Calculated density and mean nearest-neighbour distance for crystals of space group Cm that contain carbon

For 10 crystals of space group Cm that contain carbon, density and mean nearest-neighbour distance were calculated with PBE in VASP 6.6.1. The table sums up what came out. Mean atomic mass is listed for reference only. It comes from the formula, not from the calculations.

\begin{tabular}{lrrr}
\hline
crystal & mean atomic mass (u) & density (g/cm³) & mean nearest-neighbour distance (Å) \\
\hline
Si7Sn2C3 & 39.17 & 4.07 & 2.05 \\
Ge3Sn8C3 & 85.97 & 5.89 & 2.33 \\
Si5Ge2C5 & 28.81 & 3.40 & 1.84 \\
Ta5WC2N4 & 97.39 & 13.88 & 2.08 \\
Si2Ge3C7 & 29.84 & 4.46 & 1.73 \\
Ta2NbCN2 & 82.47 & 11.61 & 2.10 \\
HfTiC2 & 62.59 & 9.09 & 2.21 \\
HfTiCN & 63.09 & 9.44 & 2.18 \\
Bi2TeC & 139.39 & 9.00 & 2.58 \\
HfNb5C5 & 63.92 & 8.52 & 2.15 \\
\hline
\end{tabular}

Of all the crystals listed, Bi2TeC has the largest mean nearest-neighbour distance (2.58 Å) and Si2Ge3C7 the smallest (1.73 Å). Sorting by mean atomic mass mostly sorts by mean nearest-neighbour distance as well: crystals with a higher mean atomic mass generally show a larger mean nearest-neighbour distance. Ta5WC2N4 and HfTiC2 are a case where it does not hold. Ta5WC2N4 has 97.39 u for mean atomic mass and HfTiC2 has 62.59 u, yet the mean nearest-neighbour distance of Ta5WC2N4 is smaller, at 2.08 Å against 2.21 Å.